### Sheets that contain hafnium: calculated ionisation energy, energy above the bulk and electron affinity

For each of 9 sheets that contain hafnium, the ionisation energy, energy above the bulk and electron affinity were calculated using r2SCAN+D3(BJ) as implemented in VASP, and the results are collected in the following table.

| crystal | form | ionisation energy (eV) | energy above the bulk (J/m²) | electron affinity (eV) |
|---|---|---|---|---|
| HfSn3S8 | single layer | 6.940 | 0.29 | 5.750 |
| Hf4TiSnS12 | 2 layers | 6.695 | 0.35 | 5.880 |
| Hf3SeS5 | single layer | 6.543 | 0.32 | 5.021 |
| HfSeS | 5 layers | 6.069 | 0.34 | 5.138 |
| ZrHf3Se8 | single layer | 5.916 | 0.34 | 5.000 |
| Zr2HfTiSe8 | single layer | 5.781 | 0.36 | 5.345 |
| Hf3Te2Se2S2 | 2 layers | 4.965 | 0.34 | 4.939 |
| HfTeSe | single layer | 4.933 | 0.33 | 4.698 |
| Hf2Te3S | single layer | 4.823 | 0.27 | 4.749 |

There is a broad tendency for the ionisation energy to increase with the electron affinity: entries with a larger electron affinity mostly show a higher ionisation energy. A comparison of Zr2HfTiSe8 and Hf3SeS5 runs against this tendency. Zr2HfTiSe8 has the larger electron affinity of the two (5.345 eV against 5.021 eV), while its ionisation energy (5.781 eV) is lower than that of Hf3SeS5 (6.543 eV).